Calculated maximum shift of a host atom and defect formation energy of point defects in crystals that contain titanium

Listed here are maximum shift of a host atom and defect formation energy for 6 point defects in crystals that contain titanium. The values were obtained from calculations with r2SCAN+D3(BJ) in VASP.

| crystal | crystal structure | defect | max. shift of a host atom (Å) | defect formation energy (eV) |
|---|---|---|---|---|
| HfTiSe4 | P-3m1 | Hf vacancy, cell of 23 atoms | 0.03 | 7.788 |
| TiSnTe2S2 | P3m1 | S vacancy (next to 3 Ti), cell of 23 atoms | 0.42 | 3.543 |
| Hf3TiS8 | P2/m | S vacancy (site 2 of 3), cell of 23 atoms | 0.38 | 3.188 |
| Ti2SnS6 | P-31m | S vacancy, cell of 26 atoms | 0.43 | 1.341 |
| TiSn2Se2S4 | P3m1 | Ti interstitial, cell of 37 atoms | 0.17 | −1.878 |
| TiS2 | CdI2 type | Li interstitial, cell of 28 atoms | 0.15 | −2.430 |

No consistent tendency links the defect formation energy to the maximum shift of a host atom among the listed crystals. The Hf vacancy in HfTiSe4 shows the highest defect formation energy of the table and the Li interstitial in TiS2 the lowest.